Below are the band gaps of 9 crystals that contain tellurium. They were calculated with VASP 6.6.1, using PBEsol. Unlike the other columns, the mean atomic mass was obtained from the formula alone.

<table>
<tr><th>crystal</th><th>structure</th><th>band gap (eV)</th><th>mean atomic mass (u)</th></tr>
<tr><td>CdSnPbTe3</td><td>Cm</td><td>0.000</td><td>137</td></tr>
<tr><td>Sc12MnCoTe4</td><td>P-62m</td><td>0.000</td><td>65</td></tr>
<tr><td>YCuTe2</td><td>I-42d</td><td>1.033</td><td>102</td></tr>
<tr><td>Cr2AlCuTe6</td><td>R3</td><td>0.000</td><td>96</td></tr>
<tr><td>K2Te</td><td>Pnma</td><td>1.891</td><td>69</td></tr>
<tr><td>Al6Ag2AsP3Te4</td><td>Fmm2</td><td>0.525</td><td>66</td></tr>
<tr><td>Cd4Te3Se</td><td>P6_3mc</td><td>0.567</td><td>114</td></tr>
<tr><td>Mg4SnTe4Se</td><td>R3m</td><td>0.175</td><td>81</td></tr>
<tr><td>Cd5Te4S</td><td>R3m</td><td>0.260</td><td>110</td></tr>
</table>

No clear relation between band gap and mean atomic mass was seen in this table. The calculations did not settle whether every crystal listed can be made. Some are known only on paper.